The maximum gap near the Fermi level and maximum atomic spin moment shown in the table for 12 point defects in crystals that contain sodium are not measured but computed, using LDA as implemented in SIESTA. It should be kept in mind that the geometries come from a prior relaxation with r2SCAN.

```
crystal    crystal structure                                      defect  max. gap near the Fermi level (eV)  max. spin moment of an atom (μB)
NaCrS2                  R-3m                Cr vacancy, cell of 27 atoms                                0.53                              2.76
NaLiSiH6               F-43m                 H vacancy, cell of 35 atoms                                0.87                              0.30
Na2MgSe2                Ibam                  As-doped, cell of 30 atoms                                1.39                              0.60
NaMgBO3                 C2/c                  Pb-doped, cell of 36 atoms                                2.25                              0.43
NaReO4                I4_1/a                                     6.25% N                                2.46                              0.67
Na7Al3O8                 P-1  Al vacancy (site 3 of 3), cell of 35 atoms                                2.57                              0.83
Na4SeSO8                F222                   F-doped, cell of 28 atoms                                3.02                              0.24
Na2SO4                  Fddd                   N-doped, cell of 28 atoms                                3.69                              0.73
Na2CO3                  C2/m                                     12.5% B                                3.78                              0.30
Na2MoO4               spinel                  Ta-doped, cell of 56 atoms                                4.17                              0.20
NaLiTa2O6                 R3                Na vacancy, cell of 39 atoms                                4.35                              0.08
Na2WO4                spinel                  Nb-doped, cell of 28 atoms                                4.76                              0.22
```

Nb-doped Na2WO4 stands out with a maximum gap near the Fermi level of 4.76 eV, the largest in the table, while the maximum gap near the Fermi level of the Cr vacancy in NaCrS2, at 0.53 eV, is the smallest. As a tendency, the crystals whose maximum atomic spin moment is larger show a smaller maximum gap near the Fermi level, even if a few do not fit. A counterexample is provided by N-doped Na2SO4, whose maximum atomic spin moment of 0.73 μB is larger than the 0.30 μB of the H vacancy in NaLiSiH6, while its maximum gap near the Fermi level (3.69 eV) is nevertheless larger than the 0.87 eV of the H vacancy in NaLiSiH6. The Al vacancy in Na7Al3O8 and As-doped Na2MgSe2 also do not follow the pattern, since the Al vacancy in Na7Al3O8 has the larger maximum atomic spin moment of the two, 0.83 μB to 0.60 μB, while its maximum gap near the Fermi level of 2.57 eV is larger than the 1.39 eV of As-doped Na2MgSe2. A mean maximum gap near the Fermi level of 3.45 eV is found for the 9 crystals that contain oxygen, against 0.93 eV for all the rest.